The following 14 crystals that contain bismuth were calculated with MACE-MPA-0 in MACE, and the table gives their Poisson's ratio, longitudinal speed of sound and formation energy.

```
crystal	Poisson's ratio	longitudinal speed of sound (km/s)	formation energy (eV/atom)
AuPdBi8 (C222)	0.42	2.4	-0.07
ZnSnBi2O6 (R3)	0.41	3.5	-1.52
AgBi2 (Cmcm)	0.40	2.4	0.07
AuPdSnBi (P3m1)	0.39	3.0	-0.28
InCu2Au2Bi (I4mm)	0.38	2.9	-0.05
BiSb2As5Te6 (Pm)	0.30	2.9	-0.03
K2NbBiO6 (R3)	0.30	4.5	-1.94
Al2GaBiO6 (R3)	0.29	6.3	-2.32
Lu2BiSb (R-3m)	0.26	3.2	-0.88
Na2BiSbO4 (C2)	0.25	3.4	-1.59
LiTbBi (half-Heusler)	0.24	2.8	-0.40
Zr2AlBiTe2 (P-4m2)	0.24	4.3	-0.63
CsLi6BiO6 (R-3m)	0.24	5.7	-1.77
BiSbTe2S (Cm)	0.19	1.8	-0.23
```

Crystals with a higher longitudinal speed of sound tend to have a lower formation energy, though not in every case. A counterexample is BiSb2As5Te6 against BiSbTe2S: its longitudinal speed of sound is higher (2.9 km/s against 1.8 km/s), but its formation energy of −0.03 eV/atom is higher than the −0.23 eV/atom of BiSbTe2S. The 5 crystals that contain oxygen have a mean longitudinal speed of sound of 4.7 km/s. For the others the mean is 2.9 km/s.